For 19 crystals that contain aluminium, the band gaps were computed with G0W0@PBEsol using VASP 6.6.1, and the results are collected in the following table. Prior to these calculations, the structures had been relaxed using PBEsol. The mean atomic mass listed for each crystal is fixed by its formula rather than computed.

| crystal | band gap (eV) | mean atomic mass (u) |
|---|---|---|
| AlGaPN (Pmc2_1) | 1.102 | 35.42 |
| Al4GaAs5 (I-4) | 1.879 | 55.23 |
| Al3InP4 (P-43m) | 2.261 | 39.96 |
| AlF3 (ReO3 type) | 12.284 | 20.99 |
| Al2Ga2AsP3 (Amm2) | 1.922 | 45.16 |
| AlGa3Sb4 (P-43m) | 0.891 | 90.40 |
| AlIn2P3 (I-4m2) | 1.989 | 58.26 |
| AlBN2 (P-4m2) | 4.526 | 16.45 |
| AlTlSe2 (I4/mcm) | 1.065 | 97.33 |
| LaAlO3 (P3m1) | 3.809 | 42.78 |
| TaAlO4 (I-4m2) | 4.125 | 45.32 |
| Al4Sb3As (P-43m) | 1.356 | 68.52 |
| ScAlGaInN4 (P2/m) | 2.635 | 39.06 |
| Ga3AlN4 (Pm) | 3.698 | 36.52 |
| AlB3As4 (P-43m) | 1.333 | 44.89 |
| AlGa2Sb3 (I-4m2) | 1.035 | 88.62 |
| Al3GaO6 (Cm) | 5.621 | 24.67 |
| Al2GaN3 (P3m1) | 4.367 | 27.62 |
| YAl3Ga2N6 (P3m1) | 1.544 | 32.78 |

The smallest band gap was calculated for AlGa3Sb4, 0.891 eV, whereas AlF3 reaches the largest band gap in the set, 12.284 eV. The band gaps roughly run against the mean atomic masses, with the smaller band gaps found mostly among the crystals of higher mean atomic mass. A counterexample is TaAlO4, whose mean atomic mass (45.32 u) is higher than that of YAl3Ga2N6 (32.78 u) but whose band gap (4.125 eV) is larger than the value for YAl3Ga2N6 (1.544 eV).